# Table of lattice parameter c and c-axis lattice thermal conductivity at 300 K for crystals of space group I-42d

Calculations with r2SCAN, performed in the unnamed plane-wave code, provide the lattice parameter c and c-axis lattice thermal conductivity at 300 K of 12 crystals of space group I-42d, which are shown in the table.

| crystal | c (Å) | c-axis lattice thermal conductivity at 300 K (W/(m K)) |
|---|---|---|
| In2AsP | 12.0054 | 42 |
| ZnBeS2 | 10.1262 | 19 |
| Zn2SeS | 11.0445 | 19 |
| CdGeP2 | 10.8315 | 15 |
| Mg2SeS | 11.5877 | 14 |
| In2SbAs | 12.6256 | 13 |
| Zn2TeSe | 11.7711 | 11 |
| CdSnAs2 | 12.0263 | 9 |
| CdPbAs2 | 12.4081 | 9 |
| Cd2SeS | 11.9984 | 9 |
| MgCdSe2 | 12.0935 | 6 |
| MgHgTe2 | 13.0965 | 1 |

The highest c-axis lattice thermal conductivity at 300 K in the table belongs to In2AsP (42 W/(m K)), while MgHgTe2 has the lowest (1 W/(m K)). A larger lattice parameter c usually goes together with a lower c-axis lattice thermal conductivity at 300 K in this table. A case that does not fit is that of In2AsP and CdGeP2. The lattice parameter c is 12.0054 Å for In2AsP and 10.8315 Å for CdGeP2, and the c-axis lattice thermal conductivity at 300 K is 42 W/(m K) and 15 W/(m K), so the crystal with the larger lattice parameter c here has the higher c-axis lattice thermal conductivity at 300 K. In2SbAs also departs from the tendency. Its lattice parameter c of 12.6256 Å is larger than the 12.0263 Å of CdSnAs2, yet its c-axis lattice thermal conductivity at 300 K, 13 W/(m K), is higher than that of CdSnAs2, which is 9 W/(m K). The crystals In2AsP and CdSnAs2 have nearly the same lattice parameter c (12.0054 Å and 12.0263 Å), but clearly different values of c-axis lattice thermal conductivity at 300 K (42 W/(m K) and 9 W/(m K)).